## Table of defect formation energy and gap between filled and empty levels for point defects in crystals that contain aluminium

The table below lists defect formation energy and gap between filled and empty levels for 10 point defects in crystals that contain aluminium. These are calculated values, obtained with PBEsol using VASP.

```
crystal       crystal structure                                                              defect  defect formation energy (eV)  gap between filled and empty levels (eV)
Al4Ga3P7                    R3m                          Ga vacancy (site 2 of 3), cell of 41 atoms                         4.503                                     0.000
Al5SbAs4                  I-4m2                          As vacancy (site 2 of 2), cell of 29 atoms                         4.004                                     0.000
Sc3Al3Ga2P8                Cmm2    Ga-on-P antisite (next to 2 Al, 1 Ga and 1 Sc), cell of 32 atoms                         2.578                                     0.000
Al2Ga2AsP3                   Pm                                   As interstitial, cell of 33 atoms                         3.712                                     0.000
NaAlSi2O6                  C2/c                                        Al vacancy, cell of 39 atoms                        13.478                                     0.000
AlIn2Sb3                  I-4m2                                 Sb-on-In antisite, cell of 30 atoms                         1.444                                     0.307
MgZnAl4O8                 F-43m                                    H interstitial, cell of 29 atoms                         2.937                                     0.747
Al5Ga3Te4Se4                  –  Al-on-Ga antisite (next to 1 Al and 3 Se), sheet, cell of 32 atoms                        -0.148                                     1.286
AlGa2N3                    Imm2                                 Al-on-Ga antisite, cell of 30 atoms                        -1.744                                     2.550
AlGa2InO6                    R3                   Al-on-Ga antisite (site 1 of 2), cell of 40 atoms                        -2.801                                     2.665
```

The mean gap between filled and empty levels is 0.000 eV for the 3 crystals that contain phosphorus and 1.079 eV for all the others. In most cases, a crystal whose gap between filled and empty levels is larger has a defect formation energy that is lower. The trend does not hold everywhere. The H interstitial in MgZnAl4O8 has a larger gap between filled and empty levels than the Ga-on-P antisite in Sc3Al3Ga2P8 (0.747 eV vs. 0.000 eV), and still its defect formation energy (2.937 eV) is higher than that of the Ga-on-P antisite in Sc3Al3Ga2P8 (2.578 eV). All defects here are neutral. Their energies refer to atoms exchanged with the pure elements.